Mean nearest-neighbour distance and bulk modulus of crystals of three elements

This table holds mean nearest-neighbour distance and bulk modulus for 10 crystals of three elements. The values come from r2SCAN calculations in the unnamed code. The column for mean atomic mass is derived from the formula alone.

| crystal | structure | mean nearest-neighbour distance (Å) | bulk modulus (GPa) | mean atomic mass (u) |
|---|---|---|---|---|
| GaIn3O6 | R-3 | 2.04 | 146 | 51 |
| BaNb2O6 | P-31m | 2.07 | 94 | 47 |
| Hf2CN | P4/mmm | 2.29 | 265 | 96 |
| NiPtAs4 | P2_1/c | 2.41 | 136 | 92 |
| ScZnSi | P-6m2 | 2.56 | 97 | 46 |
| AlCu5Hg2 | I4/mmm | 2.57 | 123 | 93 |
| ZrTiGe | Cmcm | 2.67 | 129 | 71 |
| Al2CdTe4 | P-42m | 2.68 | 34 | 97 |
| TaNbMo2 | P2/m | 2.75 | 230 | 116 |
| La5As4P | Immm | 3.08 | 71 | 103 |

As a rule, a larger mean nearest-neighbour distance goes with a higher mean atomic mass in this table. One exception: ZrTiGe has a larger mean nearest-neighbour distance than Hf2CN (2.67 Å against 2.29 Å), while its mean atomic mass is lower (71 u against 96 u). The mean atomic mass of ScZnSi is 46 u, that of AlCu5Hg2 93 u, although their mean nearest-neighbour distance is nearly the same (2.56 Å against 2.57 Å).